VASP was used with PBEsol to calculate basal-plane Drude plasma energy, density of states near the Fermi level, basal-plane product of resistivity and mean free path and formation energy. The calculations cover 7 crystals that contain nickel. The table below gives the results.

| crystal | structure | basal-plane Drude plasma energy (eV) | DOS within 0.2 eV of the Fermi level (states/eV per atom) | basal-plane product of resistivity and mean free path (×10⁻¹⁶ Ω m²) | formation energy (eV/atom) |
|---|---|---|---|---|---|
| CoNi2Cu | P-6m2 | 6.38 | 1.16 | 5.546 | 0.02 |
| NiMo | WC type | 7.33 | 0.97 | 5.221 | 0.14 |
| TiAlNiIr | P4mm | 4.44 | 0.82 | 9.070 | -0.73 |
| Al3CoNiRh | P3m1 | 5.14 | 0.63 | 9.566 | -0.75 |
| Ni3CuSn2 | P6/mmm | 3.20 | 0.51 | 25.253 | -0.06 |
| Al2NiCu2 | R3m | 5.71 | 0.48 | 8.302 | -0.13 |
| HfNiRuSi2 | I-4m2 | 3.98 | 0.46 | 15.859 | -0.78 |

For NiMo, the formation energy is 0.14 eV/atom. No other crystal in the table reaches this value. At the other end, HfNiRuSi2 has the lowest formation energy, -0.78 eV/atom. The formation energy and the density of states near the Fermi level mostly rise together. Where the formation energy is higher, the density of states near the Fermi level is usually higher too.

Ni3CuSn2 and TiAlNiIr are an example of an exception. Although the formation energy of Ni3CuSn2 is higher, at -0.06 eV/atom against -0.73 eV/atom, its density of states near the Fermi level is lower, at 0.51 states/eV per atom against 0.82 states/eV per atom. Another exception is Al2NiCu2 compared with Al3CoNiRh. Al2NiCu2 has the higher formation energy, at -0.13 eV/atom against -0.75 eV/atom. Its density of states near the Fermi level is nonetheless lower, at 0.48 states/eV per atom against 0.63 states/eV per atom.